Each of the 16 films with (100) faces below was calculated with PBE+D3 in CP2K 2026.2, and the table gives the resulting ionisation energy, electron affinity and band gap. The crystal structures were relaxed beforehand with PBEsol, a different method from the one used for these values.

\begin{tabular}{lrrrrr}
\hline
crystal & crystal structure & film & ionisation energy (eV) & electron affinity (eV) & band gap (eV) \\
\hline
Ga2O3(100) & C2/m & 6.0 Å & 7.080 & 4.837 & 2.2 \\
LaBiSe2O(100) & P4/nmm & 4.1 Å & 5.288 & 4.272 & 1.0 \\
GaAlSb2(100) & P-4m2 & 10.9 Å & 4.644 & 4.148 & 0.5 \\
AlB2PN2(100) & Imm2 & 5.3 Å & 4.516 & 4.103 & 0.4 \\
Al2BP3(100) & I-4m2 & 3.6 Å & 5.555 & 4.073 & 1.5 \\
Al5As2P3(100) & Imm2 & 3.9 Å & 6.097 & 3.894 & 2.2 \\
AlIn2Sb3(100) & I-4m2 & 4.5 Å & 4.815 & 3.764 & 1.1 \\
HgTe(100) & zinc blende & 6.9 Å & 4.835 & 3.751 & 1.1 \\
Ga3In2As5(100) & C2 & 18.5 Å & 4.599 & 3.716 & 0.9 \\
Mg2SiSnN4(100) & I-4 & 4.7 Å & 4.444 & 3.647 & 0.8 \\
GaIn2As3(100) & Imm2 & 4.2 Å & 5.117 & 3.578 & 1.5 \\
KCu3S2(100) & C2/m & 13.2 Å & 3.349 & 3.095 & 0.3 \\
MgSiN2(100) & Pna2\_1 & 5.3 Å & 4.925 & 2.492 & 2.4 \\
Li2GeO3(100) & Cmc2\_1 & 4.8 Å & 6.189 & 2.470 & 3.7 \\
Sr2Bi(100) & I4/mmm & 5.0 Å & 2.163 & 1.897 & 0.3 \\
KHS(100) & P2\_1/m & 8.4 Å & 4.381 & 1.396 & 3.0 \\
\hline
\end{tabular}

As a tendency, the crystals with the higher ionisation energies are also those with the larger band gaps, with some exceptions. One case against the tendency: LaBiSe2O(100) has an ionisation energy of 5.288 eV and KHS(100) one of 4.381 eV, but the band gap of LaBiSe2O(100) (1.0 eV) is smaller than that of KHS(100) (3.0 eV). The 3 crystals that contain oxygen have a mean band gap of 2.3 eV, the others one of 1.2 eV. A similar ionisation energy does not mean a similar band gap: Al5As2P3(100) and Li2GeO3(100) have ionisation energies of 6.097 eV and 6.189 eV but band gaps of 2.2 eV and 3.7 eV.